## Calculated Fermi velocity and density of states near the Fermi level of crystals that contain aluminium

The table lists the Fermi velocity and density of states near the Fermi level of 10 crystals that contain aluminium, calculated with LDA in FLEUR. The crystal structures had been relaxed beforehand with PBE. The column of mean atomic mass is fixed by the composition and does not depend on the calculations.

| crystal | structure | mean atomic mass (u) | mean Fermi velocity (×10⁵ m/s) | DOS within 0.2 eV of the Fermi level (states/eV per atom) |
|---|---|---|---|---|
| AlIn | P4/mmm | 70.9 | 14.5 | 0.4 |
| Al2Ga | Immm | 41.2 | 13.2 | 0.4 |
| Al2In | CdI2 type | 56.3 | 12.9 | 0.4 |
| Al2Pt | antifluorite | 83.0 | 9.9 | 0.4 |
| AlCu | NiAs type | 45.3 | 9.5 | 0.4 |
| SrAlGe | P-6m2 | 62.4 | 5.9 | 0.4 |
| AlRu | CsCl type | 64.0 | 5.5 | 0.8 |
| Al2CoCu | Heusler | 44.1 | 5.5 | 0.5 |
| HfAlWC | R3m | 100.3 | 4.0 | 0.4 |
| AlCoCu2 | P4/mmm | 53.3 | 2.5 | 0.9 |

The lowest Fermi velocity, 2.5 ×10⁵ m/s, belongs to AlCoCu2, and the highest, 14.5 ×10⁵ m/s, to AlIn. Crystals with a higher Fermi velocity tend to have a lower density of states near the Fermi level. AlRu is an exception: its Fermi velocity is higher than that of HfAlWC (5.5 ×10⁵ m/s against 4.0 ×10⁵ m/s), yet its density of states near the Fermi level is higher (0.8 states/eV per atom against 0.4 states/eV per atom).